**Crystals that contain oxygen: minimum direct gap and mean nearest-neighbour distance**

The table below lists the minimum direct gap and mean nearest-neighbour distance of 11 crystals that contain oxygen, as calculated with PBE+D4 in VASP. The mean atomic mass requires no calculation of the kind described above, since it is fixed by the formula.

\begin{tabular}{lrrrr}
\hline
crystal & structure & mean atomic mass (u) & minimum direct gap (eV) & mean nearest-neighbour distance (Å) \\
\hline
ZnO & wurtzite & 40.69 & 0.753 & 1.987 \\
LiHO & P4/nmm & 7.98 & 4.212 & 1.299 \\
MgO & rock salt & 20.15 & 4.687 & 2.109 \\
Mg3ZnO4 & Pm-3m & 25.29 & 3.366 & 2.121 \\
Cu2O & Pn-3m & 47.70 & 0.534 & 1.846 \\
Mg3ZnO4 & P4/mmm & 25.29 & 3.467 & 2.109 \\
LaAlO3 & cubic perovskite & 42.78 & 3.643 & 2.049 \\
LaAl2BiO6 & R32 & 49.78 & 2.831 & 2.012 \\
SiO2 & P3\_221 & 20.03 & 6.093 & 1.623 \\
Sr2AlSbO6 & Fm-3m & 42.00 & 2.063 & 2.094 \\
AgAuO & Cmme & 106.95 & 0.609 & 2.053 \\
\hline
\end{tabular}

The largest mean nearest-neighbour distance in the table belongs to Mg3ZnO4 (Pm-3m) (2.121 Å), the smallest to LiHO (1.299 Å). No clear tendency links the mean nearest-neighbour distance with the mean atomic mass in this set of crystals. A comparison of LaAlO3 and AgAuO is instructive. Their mean nearest-neighbour distances nearly coincide, at 2.049 Å and 2.053 Å, while their mean atomic masses are 42.78 u and 106.95 u.